Below, 19 crystals that contain phosphorus are listed together with their effective electron mass and volume per atom, which were obtained from PBEsol+D3(BJ) calculations in SIESTA 5.4.2.

```
crystal      structure  electron mass (mₑ)  volume per atom (Å³)
PH13C16O2          P-1                1.57                   9.0
P3N5              Imm2                0.84                   9.1
SrCa2P2O8         R-3m                1.12                  11.3
Ca3AsPO8           R3m                0.49                  11.6
PF5           P6_3/mmc                0.88                  12.0
AlBSbP            P3m1                0.26                  19.0
AlBSbP             R3m                0.31                  19.1
Ga5As2P3           R3m                0.19                  20.9
In3BP4           P-43m                0.27                  21.0
InBSbP             R3m                0.30                  21.3
KMgP            P4/nmm                0.28                  23.3
Al4SbAs2P         Amm2                0.25                  23.5
GaInAsP           Pmm2                0.04                  23.8
GaIn3P4            R3m                0.09                  23.8
AlIn5P6           P3m1                0.09                  24.3
Al7Sb4P3          Imm2                0.28                  24.8
AlIn2As2P         Imm2                0.06                  25.1
InP        zinc blende                0.06                  25.2
K5AuAsP         P6_3mc                0.26                  30.4
```

A tendency is seen for the effective electron mass to fall as the volume per atom rises: a larger volume per atom mostly goes with a smaller effective electron mass. Against the trend, a larger volume per atom is found for Al7Sb4P3 than for Ga5As2P3 (24.8 Å³ and 20.9 Å³), whereas the effective electron mass of Al7Sb4P3 is larger: 0.28 mₑ, compared with 0.19 mₑ.